**Results for point defects in crystals that contain germanium, density of states near the Fermi level, change in volume per atom and distance to the site's neighbours**

Below are 20 point defects in crystals that contain germanium with their density of states near the Fermi level, change in volume per atom and distance to the site's neighbours. The values were calculated with PBEsol, using Quantum ESPRESSO.

```
crystal      crystal structure                                               defect  DOS within 0.4 eV of the Fermi level (states/eV per atom)  change in volume (%)  mean distance to neighbours (Å)
Ti3GeC2               P6_3/mmc                                              8.33% B                                                      0.287                 0.705                             2.17
HfTiSiGe                  Pmmm                                             12.5% Ga                                                      0.589                -0.115                             2.82
Ru2SiGe                 P4/mmm                                               25% As                                                      0.250                 1.734                             2.57
Cr3Ge                    Pm-3n                                              16.7% V                                                      0.674                 1.617                             2.65
Pd2Pt2Si3Ge                 Pm                                             12.5% Au                                                      0.278                 0.783                             2.72
Si3Ge2C                   P3m1  16.7% Ga, +2.25% biaxial strain in the (0001) plane                                                      0.205                 1.795                             2.28
Ni3IrSi2Ge2                 Pm                                             12.5% As                                                      0.311                 0.717                             2.46
LaVGe3                P6_3/mmc                            K-doped, cell of 30 atoms                                                      0.425                 0.230                             3.13
Ti2Pt2SiGe              Pmn2_1                           Ga-doped, cell of 24 atoms                                                      0.520                 0.652                             2.62
PdPtGe                    Amm2                           As-doped, cell of 27 atoms                                                      0.178                 0.231                             2.55
ZrHfGe2S8                 P422                                              12.5% N                                                      0.254                -6.182                             1.86
CdGeN2                    P3m1                                              5.56% C                                                      0.162                 0.225                             1.84
HfTiGe2                   Pmma                                             12.5% Zr                                                      0.533                 0.114                             2.92
SiGe2C                     R3m                                             12.5% Ga                                                      0.150                 0.635                             2.26
ZrTi3Si3Ge                  Pm    8.33% Sb, +2.4% biaxial strain in the (001) plane                                                      0.486                 1.124                             2.75
Si3Ge2Sn2C3               P3m1                            P-doped, cell of 30 atoms                                                      0.125                 3.762                             2.23
Ti4Si3Ge                  Fmmm                                             8.33% Al                                                      0.607                 0.301                             2.76
Ir4Si3Ge                Pmc2_1                                             16.7% As                                                      0.395                 2.255                             2.59
Ge5Sn7                    Pmm2                                               20% As                                                      0.178                 0.832                             2.60
Si4Ge3C                  P-43m                                             6.25% Al                                                      0.175                 0.490                             2.06
```

Crystals with a larger distance to the site's neighbours mostly have a higher density of states near the Fermi level as well, though not without exceptions. Not every pair follows the tendency. K-doped LaVGe3 has a larger distance to the site's neighbours than Cr3Ge with 16.7% V (3.13 Å against 2.65 Å), yet its density of states near the Fermi level of 0.425 states/eV per atom is lower than the 0.674 states/eV per atom of Cr3Ge with 16.7% V.

Close in distance to the site's neighbours (2.72 Å for Pd2Pt2Si3Ge with 12.5% Au, 2.76 Å for Ti4Si3Ge with 8.33% Al), the two differ clearly in density of states near the Fermi level: 0.278 states/eV per atom and 0.607 states/eV per atom. The mean density of states near the Fermi level is 0.504 states/eV per atom for the 6 crystals that contain titanium and 0.269 states/eV per atom for the remainder. Cr3Ge with 16.7% V has the highest density of states near the Fermi level in the table (0.674 states/eV per atom). The lowest density of states near the Fermi level belongs to P-doped Si3Ge2Sn2C3 (0.125 states/eV per atom).